The table below lists the band gap, effective hole mass and formation energy of 10 crystals of space group Cc, calculated with PBEsol in VASP.

```
crystal       band gap (eV)  hole mass (mₑ)  formation energy (eV/atom)
ThPbI5Br               2.31           0.500                     −1.2300
LiAgSe3C               0.76           0.767                      0.0120
Na4GeO3                1.91           1.766                     −1.4841
Al3GaP4                1.46           0.304                     −0.5297
Li2HgSiTeSe3           0.91           0.586                     −0.6337
Zn4SnS6                1.18           0.434                     −0.5121
MgAg2GeTeS3            0.70           0.523                     −0.4376
Cd2PbS3                1.83           1.019                     −0.4988
Cd4SiS6                1.43           1.135                     −0.6463
AlIn3S4                1.23           0.428                     −0.6086
```

Ordering the crystals by formation energy shows that the band gap mostly runs the other way. Those with a higher formation energy usually have a smaller band gap. The trend does not hold for all pairs. The formation energy of Cd2PbS3 is higher than that of Li2HgSiTeSe3 (−0.4988 eV/atom against −0.6337 eV/atom), but its band gap is larger (1.83 eV against 0.91 eV). The highest formation energy in the table belongs to LiAgSe3C (0.0120 eV/atom), whereas the lowest formation energy is found for Na4GeO3 (−1.4841 eV/atom).